This table contains 9 crystals of space group P-3m1 that contain nickel. Their density, formation energy and volume per atom were computed with SevenNet-0 in SevenNet 0.13.0. The mean atomic mass is not a result of the calculations but follows from the chemical formula.

| crystal | density (g/cm³) | formation energy (eV/atom) | mean atomic mass (u) | volume per atom (Å³) |
|---|---|---|---|---|
| Al6CoNi2 | 4.2 | -0.490 | 37.6 | 14.91 |
| Al3Ni2 | 4.8 | -0.625 | 39.7 | 13.78 |
| CoNi2Si6 | 4.8 | -0.419 | 38.3 | 13.20 |
| Ga3Ni2 | 7.7 | -0.403 | 65.3 | 14.11 |
| Co2NiSn6 | 8.0 | -0.124 | 98.8 | 20.39 |
| In3Ni2 | 8.5 | -0.158 | 92.4 | 18.12 |
| NiMo2 | 9.6 | 0.007 | 83.5 | 14.43 |
| NiPd | 10.3 | 0.089 | 82.6 | 13.30 |
| Co2NiW3 | 15.2 | 0.011 | 121.3 | 13.28 |

Values of density extend from 4.2 g/cm³, calculated for Al6CoNi2, up to 15.2 g/cm³, calculated for Co2NiW3. A higher density is in general accompanied by a higher formation energy. One departure is seen for Al3Ni2, whose density of 4.8 g/cm³ is higher than the 4.2 g/cm³ of Al6CoNi2, while its formation energy of -0.625 eV/atom is lower than the -0.490 eV/atom of Al6CoNi2. The density increases at every step of the series Al3Ni2 4.8 g/cm³, Ga3Ni2 7.7 g/cm³, In3Ni2 8.5 g/cm³, in which a single element moves down its group.